This page gathers densities for 10 crystals of space group P-3m1 that contain selenium. None of these numbers are measured. They come from PBE calculations run in VASP 6.6.1. The mean atomic mass does not come out of the calculations but follows from the chemical formula.

| crystal | mean atomic mass (u) | density (g/cm³) |
|---|---|---|
| Sb5Se | 115 | 6.079 |
| Sb3Se2 | 105 | 5.998 |
| SnSe2 | 92 | 5.039 |
| Sc2Si3Se | 42 | 3.386 |
| Li3Se2 | 36 | 3.218 |
| PdPt3Se8 | 110 | 7.212 |
| As2Se | 76 | 5.469 |
| Se | 79 | 5.120 |
| BeBi2Se6 | 100 | 7.133 |
| Nb2PdSe4 | 87 | 6.808 |

Crystals with a higher mean atomic mass tend to have a higher density as well, though not in every case. Not every pair follows this. For Sb5Se the mean atomic mass is 115 u and the density is 6.079 g/cm³. For BeBi2Se6 they are 100 u and 7.133 g/cm³. So the higher mean atomic mass here comes with the lower density. Sb5Se is less dense than BeBi2Se6 even though its atoms are heavier. The reason is that they take up more room: 31.31 Å³ per atom against 23.30 Å³.